# Table: density and volume per atom for crystals of the Cu3Au type

Calculations with PBEsol+D4 in VASP give the density and volume per atom of the 9 crystals of the Cu3Au type shown in the table. Do not count the mean atomic mass among the results. You can work it out from the formula.

```
crystal  mean atomic mass (u)  density (g/cm³)  volume per atom (Å³)
InSb3                   120.0             7.78                  25.6
Sn3Se                   108.8             7.36                  24.5
In3Se                   105.9             7.12                  24.7
In3As                   104.8             7.42                  23.5
Cu3Au                    96.9            12.82                  12.6
ScRu3                    87.0            10.02                  14.4
ScGa3                    63.5             6.57                  16.1
YbAl3                    63.5             5.90                  17.9
ScAl3                    31.5             3.16                  16.6
```

There is a trend here. As the volume per atom goes up, the mean atomic mass tends to go up too. Expect some exceptions. Not every pair follows the trend. For ScAl3 the volume per atom is 16.6 Å³ and the mean atomic mass is 31.5 u. For Cu3Au they are 12.6 Å³ and 96.9 u. So ScAl3 has the larger volume per atom, but its mean atomic mass is lower. The mean volume per atom is 24.6 Å³ for the 3 crystals that contain indium. It is 17.0 Å³ for the others in the table. In this set, InSb3 has the largest volume per atom: 25.6 Å³. Cu3Au lies at the other end, with 12.6 Å³.